**Table of work function and mean nearest-neighbour distance for films with (001) faces**

The table below gives the work function and mean nearest-neighbour distance of 20 films with (001) faces, as calculated with PBEsol in the unnamed plane-wave code.

| crystal | crystal structure | film | work function (eV) | mean nearest-neighbour distance (Å) |
|---|---|---|---|---|
| HfTi2O5(001) | – | 10 Å, Hf at the surface | 2.62 | 1.9124 |
| ZrTi4N5(001) | I4/m | 6.4 Å | 2.80 | 2.0488 |
| NbB(001) | Cmcm | 9.5 Å | 3.49 | 2.0638 |
| LaAs(001) | rock salt | 6.1 Å | 3.64 | 2.9453 |
| TiSi2(001) | Fddd | 12.7 Å | 3.71 | 2.5059 |
| Y5In10Au3Te12(001) | – | 9 Å, In at the surface | 4.11 | 2.9031 |
| LaC2(001) | I4/mmm | 9.8 Å | 4.20 | 1.7065 |
| Ti2WO5(001) | – | 10 Å, W at the surface | 4.45 | 1.8805 |
| Cu3Sn(001) | Pmmn | 14.3 Å | 4.53 | 2.5791 |
| CoNiSiGe(001) | P2_1 | 13.6 Å | 4.57 | 2.3173 |
| AlCu6Sn(001) | – | 10 Å, Al at the surface | 4.61 | 2.5309 |
| RhGe(001) | Pnma | 9.7 Å | 4.63 | 2.4401 |
| FeNi(001) | Pmma | 4.3 Å | 4.71 | 2.4032 |
| Cu2Ag2SnSb(001) | – | 13 Å, Sb at the surface | 4.73 | 2.6863 |
| Pt2SiGe(001) | P2_1 | 5.4 Å | 4.82 | 2.3695 |
| NiP2(001) | Pa-3 | 8.1 Å | 4.98 | 2.1650 |
| CoRh2Ru(001) | – | 8 Å, Ru at the surface | 5.21 | 2.5223 |
| YbZnTe2(001) | – | 12 Å, Zn at the surface | 5.28 | 2.9334 |
| NiB(001) | Cmcm | 10.4 Å | 5.30 | 1.9282 |
| SbO2(001) | C2/c | 3.9 Å | 6.11 | 1.9345 |

Of the crystals in the table, LaAs(001) has the largest mean nearest-neighbour distance, at 2.9453 Å, and LaC2(001) the smallest, at 1.7065 Å. No clear relation between the mean nearest-neighbour distance and the work function can be discerned in this table. With respect to mean nearest-neighbour distance, HfTi2O5(001) and SbO2(001) are almost alike, at 1.9124 Å and 1.9345 Å. With respect to work function, they are not: 2.62 eV against 6.11 eV.